Table of volume per atom and density for crystals of space group Pmmm that contain oxygen

Calculations with PET-OMat-S in UPET gave the volume per atom and density listed here for 10 crystals of space group Pmmm that contain oxygen. The mean atomic mass was derived from the formula rather than computed.

| crystal | volume per atom (Å³) | mean atomic mass (u) | density (g/cm³) |
|---|---|---|---|
| GeSn3O8 | 11.95 | 46 | 6.449 |
| HfNb3O8 | 12.45 | 49 | 6.503 |
| HfNbVMoO8 | 12.05 | 46 | 6.273 |
| HfTiO4 | 11.75 | 48 | 6.840 |
| Ti3GeO8 | 10.49 | 29 | 4.540 |
| HfNb2WO8 | 12.48 | 56 | 7.497 |
| ZrHfSn2O8 | 12.78 | 53 | 6.875 |
| SrCaTaVO6 | 12.79 | 46 | 5.913 |
| TiGe3O8 | 10.03 | 33 | 5.433 |
| HfTiMo2O8 | 11.89 | 46 | 6.356 |

A larger volume per atom tended to go with a higher mean atomic mass. This did not hold for SrCaTaVO6 and HfNb3O8. SrCaTaVO6 had a larger volume per atom (12.79 Å³, against 12.45 Å³ for HfNb3O8), and yet its mean atomic mass was lower: 46 u against 49 u.